The table lists the volume per atom, density and minimum direct gap of 13 crystals of three elements, calculated with r2SCAN+rVV10 in VASP. Mean atomic mass follows from the formula alone and is not a result of the calculations.

\begin{tabular}{lrrrrr}
\hline
crystal & structure & volume per atom (Å³) & density (g/cm³) & mean atomic mass (u) & minimum direct gap (eV) \\
\hline
Bi2Se2S & R-3m & 28.04 & 7.20 & 122 & 0.571 \\
ZnSnO3 & R3m & 11.72 & 6.58 & 46 & 0.382 \\
MgPb2S3 & Immm & 23.32 & 6.35 & 89 & 1.605 \\
MgCd2S3 & Immm & 19.29 & 4.95 & 58 & 1.209 \\
HfTiS4 & P3m1 & 21.13 & 4.64 & 59 & 0.776 \\
Ga2PN & Amm2 & 16.77 & 4.57 & 46 & 0.175 \\
MgSnSe2 & P4mm & 27.52 & 4.54 & 75 & 1.028 \\
BaMg2Sb2 & P-3m1 & 32.20 & 4.43 & 86 & 1.925 \\
AlInP2 & Cm & 22.74 & 3.72 & 51 & 1.963 \\
NaCuCl2 & R-3m & 18.47 & 3.54 & 39 & 2.122 \\
Al2SbP & R3m & 24.59 & 3.49 & 52 & 0.828 \\
ScGaS3 & P3m1 & 21.36 & 3.28 & 42 & 1.661 \\
B3PN2 & R32 & 12.50 & 2.02 & 15 & 2.397 \\
\hline
\end{tabular}

For most crystals, the larger the minimum direct gap, the lower the density. Compare MgPb2S3 and Ga2PN. With 1.605 eV, the minimum direct gap of MgPb2S3 is larger than the 0.175 eV of Ga2PN, yet its density, 6.35 g/cm³, is higher than 4.57 g/cm³. Splitting the table by whether the crystals contain phosphorus gives a mean density of 3.45 g/cm³ for those 4 and 5.06 g/cm³ for the others.